**Calculated gap between filled and empty levels, maximum shift of a host atom and outward shift of the neighbours of point defects in crystals that contain bismuth**

The table lists the gap between filled and empty levels, maximum shift of a host atom and outward shift of the neighbours of 9 point defects in crystals that contain bismuth, calculated with PBEsol in VASP 6.6.1.

<table>
<tr><th>crystal</th><th>crystal structure</th><th>defect</th><th>gap between filled and empty levels (eV)</th><th>max. shift of a host atom (Å)</th><th>mean outward shift of neighbours (Å)</th></tr>
<tr><td>BiSbO4</td><td>Cmmm</td><td>O vacancy (3-fold site), cell of 23 atoms</td><td>1.005</td><td>0.167</td><td>-0.167</td></tr>
<tr><td>BiSb3Te6</td><td>–</td><td>Te vacancy (site 6 of 6), sheet, cell of 19 atoms</td><td>0.312</td><td>0.202</td><td>-0.062</td></tr>
<tr><td>ZrWBi2O8</td><td>C2</td><td>O vacancy (site 1 of 4), cell of 23 atoms</td><td>0.762</td><td>0.351</td><td>0.244</td></tr>
<tr><td>InBiO3</td><td>R32</td><td>Bi-on-In antisite, cell of 30 atoms</td><td>1.900</td><td>0.363</td><td>0.103</td></tr>
<tr><td>InBi2SbTe6</td><td>–</td><td>Te vacancy (site 4 of 6), sheet, cell of 19 atoms</td><td>0.000</td><td>0.369</td><td>-0.120</td></tr>
<tr><td>Li3Bi</td><td>P6_3/mmc</td><td>Li vacancy (11-fold site), cell of 23 atoms</td><td>0.000</td><td>0.388</td><td>-0.089</td></tr>
<tr><td>Si3Bi4O12</td><td>I-43d</td><td>Bi vacancy, cell of 37 atoms</td><td>0.000</td><td>0.397</td><td>0.279</td></tr>
<tr><td>Sc3BiO6</td><td>R3</td><td>Sc vacancy (site 2 of 3), cell of 39 atoms</td><td>0.020</td><td>0.408</td><td>0.214</td></tr>
<tr><td>BiSb3Te3Se3</td><td>–</td><td>Se-on-Sb antisite (next to 3 Se and 3 Te), sheet, cell of 20 atoms</td><td>0.000</td><td>0.822</td><td>0.052</td></tr>
</table>

A larger maximum shift of a host atom mostly goes with a smaller gap between filled and empty levels in this table. The Sc vacancy in Sc3BiO6 and the Te vacancy in InBi2SbTe6 are one exception to this tendency: the Sc vacancy in Sc3BiO6 has the larger maximum shift of a host atom (0.408 Å against 0.369 Å), yet its gap between filled and empty levels is larger (0.020 eV against 0.000 eV). Crystals that contain oxygen, 5 in number, have a mean gap between filled and empty levels of 0.737 eV, while the rest average 0.078 eV.